The table lists the volume per atom, maximum zone-centre phonon frequency without LO shift and band gap of 7 crystals that contain lithium, which we calculate with r2SCAN in the unnamed code.

```json
[
  {"crystal": "LiNbSe3 (R3c)", "volume per atom (Å³)": 22.485, "max. phonon at Γ, no LO shift (cm⁻¹)": 310, "band gap (eV)": 0.9},
  {"crystal": "LiNbS3 (R3c)", "volume per atom (Å³)": 19.527, "max. phonon at Γ, no LO shift (cm⁻¹)": 453, "band gap (eV)": 1.1},
  {"crystal": "LiIO3 (P6_3)", "volume per atom (Å³)": 13.357, "max. phonon at Γ, no LO shift (cm⁻¹)": 816, "band gap (eV)": 4.3},
  {"crystal": "Li2PbF6 (P321)", "volume per atom (Å³)": 11.813, "max. phonon at Γ, no LO shift (cm⁻¹)": 539, "band gap (eV)": 4.1},
  {"crystal": "Li2SnF6 (P321)", "volume per atom (Å³)": 11.281, "max. phonon at Γ, no LO shift (cm⁻¹)": 594, "band gap (eV)": 6.4},
  {"crystal": "LiNbO3 (R3c)", "volume per atom (Å³)": 10.580, "max. phonon at Γ, no LO shift (cm⁻¹)": 889, "band gap (eV)": 4.0},
  {"crystal": "Li2GeF6 (P321)", "volume per atom (Å³)": 10.264, "max. phonon at Γ, no LO shift (cm⁻¹)": 647, "band gap (eV)": 7.5}
]
```

The band gap is largest for Li2GeF6, at 7.5 eV, and smallest for LiNbSe3, at 0.9 eV. As a tendency, the table pairs a larger band gap with a smaller volume per atom.

The tendency does not hold for LiIO3 and LiNbO3. Although LiIO3 has the larger band gap of the two, 4.3 eV against 4.0 eV, its volume per atom of 13.357 Å³ is larger than the 10.580 Å³ of LiNbO3. The series LiNbO3 4.0 eV, LiNbS3 1.1 eV, LiNbSe3 0.9 eV replaces one element by the next one down the group, and each step lowers the band gap. Averaged over the 3 crystals that contain niobium, the band gap is 2.0 eV, against 5.6 eV for the remaining crystals.